We calculated the work function and surface energy for 15 films with (110) faces that contain tin using PBE in GPAW, and the results are gathered in the table.

| crystal | crystal structure | film | work function (eV) | surface energy (J/m²) |
|---|---|---|---|---|
| SnS2(110) | Pa-3 | 9.0 Å | 5.4 | -0.1 |
| Sr2SnBiP2(110) | P4mm | 12.6 Å | 3.7 | 0.3 |
| CuSn4(110) | Ccce | 5.6 Å | 4.3 | 0.3 |
| SnSb(110) | P4/mmm | 8.7 Å | 4.0 | 0.4 |
| ZnSnSb2(110) | I-42d | 6.8 Å | 4.6 | 0.5 |
| InAuSn(110) | C2/m | 10.7 Å | 4.1 | 0.5 |
| Sn(110) | I4_1/amd | 6.3 Å | 4.1 | 0.6 |
| Li2AgSn(110) | F-43m | 7.0 Å | 4.0 | 0.7 |
| LaAu2Sn(110) | Heusler | 10.3 Å | 3.6 | 0.7 |
| CuSnP2(110) | I-42d | 5.9 Å | 4.9 | 0.7 |
| GaCo2Sn(110) | P4/mmm | 8.6 Å | 4.5 | 0.8 |
| LuAuSn(110) | half-Heusler | 7.1 Å | 4.2 | 1.2 |
| MnNi2Sn(110) | Heusler | 4.3 Å | 4.3 | 1.2 |
| CoRu2Sn(110) | Heusler | 4.4 Å | 4.5 | 1.5 |
| VCo2Sn(110) | Heusler | 6.4 Å | 4.5 | 1.6 |

In this table the surface energy and the work function show no clear relation to each other. The largest work function in the table belongs to SnS2(110), at 5.4 eV. At the other end, LaAu2Sn(110) has the smallest work function, at 3.6 eV.